**Crystals of space group P4mm compared by basal-plane product of resistivity and mean free path, maximum zone-centre phonon frequency without LO shift and lattice parameter a**

Below are basal-plane product of resistivity and mean free path, maximum zone-centre phonon frequency without LO shift and lattice parameter a for 11 crystals of space group P4mm. All numbers come from PBEsol calculations run in the unnamed plane-wave code.

```
crystal    basal-plane product of resistivity and mean free path (×10⁻¹⁶ Ω m²)  max. phonon at Γ, no LO shift (cm⁻¹)  a (Å)
TiTaGe2                                                                    8.2                                   318   3.47
TiWGe2                                                                     9.2                                   333   3.37
TiTaW2                                                                     5.2                                   281   3.16
ZrAlCuAg                                                                  10.8                                   289   3.05
NbAlRhRu                                                                  10.0                                   348   2.99
Al3NiIrRu                                                                 12.5                                   409   2.98
TaNbRu3W                                                                   6.5                                   201   2.95
Al3CoNiRu                                                                 12.9                                   393   2.92
AlCoCu2                                                                   10.3                                   339   2.91
NbAlCoCu                                                                   8.8                                   330   2.80
CoCu2Mo                                                                    7.9                                   277   2.65
```

The basal-plane product of resistivity and mean free path ranges from 5.2 ×10⁻¹⁶ Ω m² for TiTaW2 to 12.9 ×10⁻¹⁶ Ω m² for Al3CoNiRu. Sorting by basal-plane product of resistivity and mean free path puts the crystals roughly, but not strictly, in order of rising maximum zone-centre phonon frequency without LO shift. Not every pair fits. ZrAlCuAg has 10.8 ×10⁻¹⁶ Ω m² for the basal-plane product of resistivity and mean free path and TiWGe2 has 9.2 ×10⁻¹⁶ Ω m², but the maximum zone-centre phonon frequency without LO shift of ZrAlCuAg (289 cm⁻¹) is lower than that of TiWGe2 (333 cm⁻¹). The 3 crystals that contain tantalum have a mean basal-plane product of resistivity and mean free path of 6.6 ×10⁻¹⁶ Ω m². The others average 10.3 ×10⁻¹⁶ Ω m². These calculations say nothing about whether every crystal here can be made. Several may exist only on paper.